Calculated mean nearest-neighbour distance and effective electron mass for 12 crystals that contain gallium are tabulated here. Method: PBEsol, program: unnamed code.

<table>
<tr><th>crystal</th><th>structure</th><th>mean nearest-neighbour distance (Å)</th><th>electron mass (mₑ)</th></tr>
<tr><td>GaInCu2O4</td><td>C2/m</td><td>1.89</td><td>0.5</td></tr>
<tr><td>AlGa2InO6</td><td>R3</td><td>1.94</td><td>0.2</td></tr>
<tr><td>ScAlGa2O6</td><td>P-6m2</td><td>1.95</td><td>0.3</td></tr>
<tr><td>Be2GaCuS4</td><td>I-42m</td><td>2.16</td><td>0.5</td></tr>
<tr><td>Y2ScGaN4</td><td>Cm</td><td>2.17</td><td>0.3</td></tr>
<tr><td>Sc2GaN3</td><td>P-3m1</td><td>2.18</td><td>0.4</td></tr>
<tr><td>Li2Ga2SeS3</td><td>C2</td><td>2.33</td><td>0.3</td></tr>
<tr><td>Al3Ga2InAs2P4</td><td>Cm</td><td>2.39</td><td>0.2</td></tr>
<tr><td>Al2Ga3InAs4P2</td><td>P1</td><td>2.41</td><td>0.1</td></tr>
<tr><td>KMg2GaS4</td><td>I-42m</td><td>2.41</td><td>0.3</td></tr>
<tr><td>Al2GaIn3As4P2</td><td>P1</td><td>2.45</td><td>0.1</td></tr>
<tr><td>Al3Ga4InAs8</td><td>Pm</td><td>2.46</td><td>0.1</td></tr>
</table>

The mean nearest-neighbour distance tends to fall as the effective electron mass rises, with some exceptions. Sc2GaN3 and AlGa2InO6 run against this: Sc2GaN3 has the larger effective electron mass (0.4 mₑ against 0.2 mₑ), yet its mean nearest-neighbour distance is larger, 2.18 Å against 1.94 Å. The mean nearest-neighbour distance ranges from 1.89 Å for GaInCu2O4 to 2.46 Å for Al3Ga4InAs8.